Listed below are the mean nearest-neighbour distance and density of states near the Fermi level of 16 films with (111) faces, each of them calculated at the PBEsol level with VASP 6.6.1.

```
crystal         crystal structure                     film  mean nearest-neighbour distance (Å)  DOS within 0.2 eV of the Fermi level (states/eV per atom)
Al3Ag(111)             Cu3Au type                   11.6 Å                                 2.84                                                      0.426
LiZn(111)                   Fd-3m                   10.5 Å                                 2.56                                                      0.502
V7W2(111)                       –    8 Å, W at the surface                                 2.44                                                      1.081
Ag(111)                       fcc                   14.0 Å                                 2.85                                                      0.279
Ti2Al3Ir3(111)                  –   9 Å, Ir at the surface                                 2.57                                                      0.744
Au(111)                       fcc                   14.1 Å                                 2.88                                                      0.294
Pd(111)                       fcc                    9.0 Å                                 2.73                                                      2.209
Mg6Sc5In9(111)                  –  13 Å, Mg at the surface                                 3.06                                                      0.809
CuPd(111)                       –   8 Å, Pd at the surface                                 2.52                                                      0.405
Nb(111)                         –   8 Å, Nb at the surface                                 2.67                                                      1.294
TiAl3(111)                      –   9 Å, Al at the surface                                 2.72                                                      0.424
Cu(111)                       fcc                    4.1 Å                                 2.51                                                      0.351
NiAs2(111)               fluorite                   13.4 Å                                 2.48                                                      0.459
Ga2Au(111)                      –  10 Å, Ga at the surface                                 2.62                                                      0.423
In(111)                       bcc                    6.4 Å                                 3.15                                                      0.508
ScIn3(111)             Cu3Au type                    5.1 Å                                 3.00                                                      0.984
```

For the crystals considered here, knowing the density of states near the Fermi level says little about the mean nearest-neighbour distance, as no consistent relation between them can be seen. Although the density of states near the Fermi level of LiZn(111) (0.502 states/eV per atom) is almost identical to that of In(111) (0.508 states/eV per atom), the two differ markedly in mean nearest-neighbour distance, with 2.56 Å against 3.15 Å.